For 10 crystals that contain rubidium, the volume per atom and band gap were calculated in VASP 6.6.1 at the PBEsol level and are listed below. Unlike the other columns, the mean atomic mass is taken from the formula rather than calculated.

| crystal | volume per atom (Å³) | band gap (eV) | mean atomic mass (u) |
|---|---|---|---|
| RbScNb2O6 (I-42m) | 12.194 | 0.000 | 41 |
| RbK3Ta4O12 (C2) | 15.896 | 3.590 | 56 |
| Rb2MoO4 (C2/m) | 19.966 | 4.398 | 47 |
| RbMgCl3 (P6_3/mmc) | 26.012 | 4.983 | 43 |
| RbYMg4Sb4 (P2/m) | 29.169 | 0.263 | 76 |
| RbHg2 (Imma) | 33.001 | 0.000 | 162 |
| RbCd2AsSe (I-4m2) | 33.158 | 0.000 | 93 |
| Rb2SnAs2 (Ibam) | 35.924 | 0.739 | 88 |
| Rb4PBr (P-6m2) | 36.491 | 0.000 | 75 |
| RbBaInP2 (P-4m2) | 39.025 | 0.000 | 80 |

Volume per atom ranges from 12.194 Å³ for RbScNb2O6 up to 39.025 Å³ for RbBaInP2. Where volume per atom is larger, mean atomic mass is usually higher too. Compare Rb4PBr with RbHg2. The volume per atom of Rb4PBr is larger (36.491 Å³ against 33.001 Å³), yet its mean atomic mass (75 u) is lower than that of RbHg2 (162 u).